Calculations with PBEsol, run in SIESTA, provide the formation energy, density of states near the Fermi level and mean nearest-neighbour distance of the 10 crystals of space group I4/mmm that contain phosphorus below.

| crystal | formation energy (eV/atom) | DOS within 0.2 eV of the Fermi level (states/eV per atom) | mean nearest-neighbour distance (Å) |
|---|---|---|---|
| CsV2P2 | -0.570 | 0.9 | 2.61 |
| LaRu2P2 | -1.063 | 0.5 | 2.51 |
| CsTi2P2 | -0.860 | 0.6 | 2.71 |
| Ti4CdP4S | -0.671 | 0.8 | 2.41 |
| ZnCu2P2 | 0.079 | 0.3 | 2.38 |
| CaCu2P2 | -0.629 | 0.3 | 2.47 |
| CsMn2P2 | -0.542 | 0.7 | 2.52 |
| La2P | -0.991 | 1.3 | 3.08 |
| LiCu2P2 | -0.330 | 0.2 | 2.37 |
| CsSc2P2 | -1.051 | 0.6 | 2.86 |

Of all entries, La2P has the largest mean nearest-neighbour distance (3.08 Å) and LiCu2P2 the smallest mean nearest-neighbour distance (2.37 Å). The density of states near the Fermi level and the mean nearest-neighbour distance mostly rise together: a higher density of states near the Fermi level usually comes with a larger mean nearest-neighbour distance. Against the trend, the mean nearest-neighbour distance of Ti4CdP4S is smaller than that of CsTi2P2, 2.41 Å against 2.71 Å, although its density of states near the Fermi level is higher, 0.8 states/eV per atom against 0.6 states/eV per atom.